Here are the maximum gap near the Fermi level and maximum atomic spin moment of 12 point defects in crystals that contain oxygen. None of these values is taken from experiment: each comes from my own PBE+D3(BJ) calculation in CP2K. All structures were first relaxed with PBE, and I used them as they were.

```
crystal     crystal structure                                                                  defect  max. gap near the Fermi level (eV)  max. spin moment of an atom (μB)
ZnO                  wurtzite                                               N-doped, cell of 36 atoms                                0.54                               0.4
Mg5Zn2O7                 C2/m                                            Zn vacancy, cell of 27 atoms                                3.09                               0.3
LaCuO2                   R-3m                                     La-on-Cu antisite, cell of 32 atoms                                1.65                               0.0
NaAlO2                   R-3m  Al vacancy, +1.2% biaxial strain in the (0001) plane, cell of 27 atoms                                4.24                               0.5
LiIO3                    P6_3                                      Li-on-I antisite, cell of 30 atoms                                2.16                               0.2
CsClO4                  F-43m                                            Cs vacancy, cell of 23 atoms                                5.39                               0.1
Mg2B2O5                   P-1                                                                12.5% Ga                                2.77                               0.7
Sr2CaO3                 P-3m1  Ca vacancy, −2.4% biaxial strain in the (0001) plane, cell of 23 atoms                                3.40                               0.3
Si2GeO6                    C2                                                                  25% Al                                4.12                               0.3
SiO2                    I-42d                               close pair of N dopants, cell of 24 atoms                                4.77                               1.0
Zn2Al3InO8                 Cm                                              Au-doped, cell of 28 atoms                                1.20                               0.4
La2AlGaO6                 R-3                                              Pb-doped, cell of 40 atoms                                2.23                               0.4
```

I find the largest maximum atomic spin moment for SiO2 (close pair of N dopants) (1.0 μB) and the smallest for the La-on-Cu antisite in LaCuO2 (0.0 μB). The maximum gap near the Fermi level and the maximum atomic spin moment do not appear to be related in any clear way here.